### Memo on band gap, surface energy and electron affinity of films that contain arsenic

I ran PBEsol calculations in Quantum ESPRESSO 7.5 for 7 films that contain arsenic and collected their band gap, surface energy and electron affinity in the table below.

```
crystal          crystal structure    film  band gap (eV)  surface energy (J/m²)  electron affinity (eV)
Al2Ga3As5(100)               I-4m2   4.0 Å          1.612                   0.61                   3.810
BaCdAsF(100)                P4/nmm  13.1 Å          0.960                   0.67                   2.593
Al5SbAs4(11-20)                R3m   8.2 Å          0.857                   0.72                   4.344
Tl3AsSe3(11-20)                R3m   9.7 Å          1.040                   0.26                   3.615
Ga2SbAs(11-20)                 R3m   8.3 Å          0.742                   0.55                   3.992
Al3Ga2AsP4(010)                 Cm   5.8 Å          0.342                   0.96                   5.180
B6As(10-11)                   R-3m   9.7 Å          0.168                   2.85                   5.294
```

The data show an inverse link between band gap and electron affinity, although some crystals may not follow it. Not every crystal fits. Compared with BaCdAsF(100), Al2Ga3As5(100) has a larger band gap (1.612 eV versus 0.960 eV) but a larger electron affinity (3.810 eV versus 2.593 eV). The band gap ranges from 0.168 eV for B6As(10-11) to 1.612 eV for Al2Ga3As5(100).